### Results for crystals that contain oxygen, shear modulus, elastic constant C44 and density

Calculated here with rigid-ion Morse in LAMMPS: shear modulus, elastic constant C44 and density of 8 crystals that contain oxygen, one row per crystal.

```
crystal           structure  shear modulus (GPa)  C44 (GPa)  density (g/cm³)
Mg4SiSnO8             F-43m                57.56      73.46            4.097
Ba2TiSnO6             Fm-3m                88.36     113.16            6.658
Sr3Al2O6             I4/mmm                35.81      51.04            4.775
SrSnO3     cubic perovskite                92.95      88.62            6.274
Ca3MgO4              P4/mmm                70.15      52.07            3.384
SnO2                 rutile               116.68     125.46            6.971
Ti2CoNiO6                R3                77.59      53.93            4.895
TiO2                   Pa-3               106.12     102.54            4.453
```

Of all entries, SnO2 comes out with the highest density (6.971 g/cm³) and Ca3MgO4 with the lowest density (3.384 g/cm³). As a rule, though with exceptions, the elastic constant C44 is higher in crystals whose density is higher. Compared with Mg4SiSnO8, Sr3Al2O6 has a higher density, 4.775 g/cm³ against 4.097 g/cm³, and nevertheless a lower elastic constant C44, 51.04 GPa against 73.46 GPa.